## Table of density of states near the Fermi level and density for crystals of space group R-3m that contain zirconium

For 10 crystals of space group R-3m that contain zirconium, we calculated the density of states near the Fermi level and density with PBEsol in VASP, and the results are listed in the table.

```
crystal     DOS within 0.2 eV of the Fermi level (states/eV per atom)  density (g/cm³)
Zr2AlRh4Pb                                                        0.6            10.42
Zr2Hf2AsC3                                                        0.2             9.57
CeZr                                                              2.3             8.04
Zr3Nb2N5                                                          0.4             7.82
Zr4TiN5                                                           0.3             7.08
Zr2V3Mn                                                           1.2             7.01
Zr2Ti2VN5                                                         0.5             6.54
Zr2Ti2CN3                                                         0.3             6.42
ZrTi3N4                                                           0.4             6.08
ZrSiS4                                                            0.4             3.98
```

Of all the crystals listed, Zr2AlRh4Pb has the highest density (10.42 g/cm³) and ZrSiS4 the lowest (3.98 g/cm³). The density and the density of states near the Fermi level of these crystals do not follow each other in any clear way. With 7.08 g/cm³ and 7.01 g/cm³, Zr4TiN5 and Zr2V3Mn are almost equal in density, yet the density of states near the Fermi level is 0.3 states/eV per atom for Zr4TiN5 and 1.2 states/eV per atom for Zr2V3Mn.